## Crystals of space group P-4m2: effective electron mass and minimum direct gap

The table below lists the effective electron mass and minimum direct gap of 8 crystals of space group P-4m2, all calculated with LDA in GPAW 26.7.0. The geometries used here come from an earlier relaxation with PBEsol.

| crystal | electron mass (mₑ) | minimum direct gap (eV) |
|---|---|---|
| B2PN | 0.3 | 0.38 |
| InAlN2 | 0.2 | 1.16 |
| RbTiCuN2 | 0.4 | 1.22 |
| MgCdTe2 | 0.1 | 1.27 |
| Al2Ga3InP6 | 0.3 | 1.32 |
| ScAlN2 | 0.6 | 2.81 |
| ZnBeS2 | 0.4 | 3.18 |
| ZrHfO4 | 0.8 | 4.27 |

Looking at the effective electron mass, the extremes are ZrHfO4 at 0.8 mₑ and MgCdTe2 at 0.1 mₑ. As a rough rule in this table, the minimum direct gap is larger for crystals whose effective electron mass is larger, although not every pair follows it. The trend breaks for B2PN relative to MgCdTe2, where a larger effective electron mass (0.3 mₑ rather than 0.1 mₑ) comes with a minimum direct gap that is smaller, namely 0.38 eV rather than 1.27 eV. RbTiCuN2 versus Al2Ga3InP6 breaks the pattern too. Although RbTiCuN2 is the one with the larger effective electron mass (0.4 mₑ, where Al2Ga3InP6 has 0.3 mₑ), its minimum direct gap is smaller, with 1.22 eV for RbTiCuN2 compared with 1.32 eV for Al2Ga3InP6.